### Sheets that contain selenium: ionisation energy, minimum direct gap and electron affinity

Each of the 9 sheets that contain selenium in the table was calculated with r2SCAN in VASP, and the columns give the ionisation energy, minimum direct gap and electron affinity that came out. The crystal structures were relaxed beforehand with PBEsol, a different method from the one used for these values.

| crystal | ionisation energy (eV) | minimum direct gap (eV) | electron affinity (eV) |
|---|---|---|---|
| Zr2Se3S | 6.74 | 1.296 | 5.566 |
| Ti2Se3S | 6.35 | 0.734 | 5.677 |
| InSe | 6.28 | 2.202 | 4.138 |
| Pt2Se3S | 6.11 | 1.827 | 4.415 |
| Hf4SnSe10 | 5.92 | 1.023 | 5.316 |
| Hf2Se3S | 5.91 | 0.876 | 5.030 |
| Sc2CdSe4 | 5.62 | 1.707 | 4.043 |
| PbSe | 4.50 | 1.575 | 2.925 |
| Sn2TeSe | 4.01 | 0.745 | 3.340 |

- If you compare two crystals from the table, the one with the larger electron affinity usually also has the higher ionisation energy.
- The tendency does not hold for Hf4SnSe10 and InSe. The electron affinity of Hf4SnSe10 is larger, 5.316 eV compared with 4.138 eV, but its ionisation energy, 5.92 eV, is lower than that of InSe, 6.28 eV.
- The mean ionisation energy is 6.28 eV among the 4 crystals that contain sulfur and 5.27 eV among the rest.
- Sorted from the highest ionisation energy to the lowest ionisation energy, the list starts with Zr2Se3S at 6.74 eV and ends with Sn2TeSe at 4.01 eV.